This entry collects the outward shift of the neighbours, defect formation energy and maximum shift of a host atom of 10 point defects in crystals that contain nickel. The values are results of PET-OMat-S calculations performed with UPET 0.3.1.

```
crystal      crystal structure                                      defect  mean outward shift of neighbours (Å)  defect formation energy (eV)  max. shift of a host atom (Å)
Sc2Ni2Sn                P4/mbm                Sn vacancy, cell of 29 atoms                                  0.02                         2.703                           0.11
Ti4Ni3PtSi4                 Pm  Si vacancy (site 1 of 4), cell of 23 atoms                                 -0.07                         3.378                           0.15
TiNiCu                    I4mm                Ni vacancy, cell of 26 atoms                                 -0.02                         1.896                           0.03
FeCo2Ni                   P3m1                Ni vacancy, cell of 35 atoms                                 -0.02                         1.795                           0.04
Ni                         fcc                Ni vacancy, cell of 26 atoms                                 -0.03                         1.568                           0.03
NiSi                     P2_13                Ni vacancy, cell of 31 atoms                                 -0.08                         1.110                           0.17
Al2NiAgRu                 I4mm         Al-on-Ru antisite, cell of 25 atoms                                  0.06                        -0.117                           0.14
MnInNi2                Heusler         Ni-on-Mn antisite, cell of 32 atoms                                  0.00                         0.404                           0.03
NiS                  NiAs type          S-on-Ni antisite, cell of 36 atoms                                  0.08                         2.203                           0.11
NiPdSi2                 Pmn2_1         Si-on-Pd antisite, cell of 32 atoms                                  0.00                         2.439                           0.12
```

The 3 crystals that contain silicon have a mean maximum shift of a host atom of 0.15 Å, while the remaining crystals have a mean of 0.07 Å. For the crystals listed, knowledge of the defect formation energy gives little indication of the maximum shift of a host atom. All defects considered are neutral. Their energies are given for atoms exchanged with the pure elements.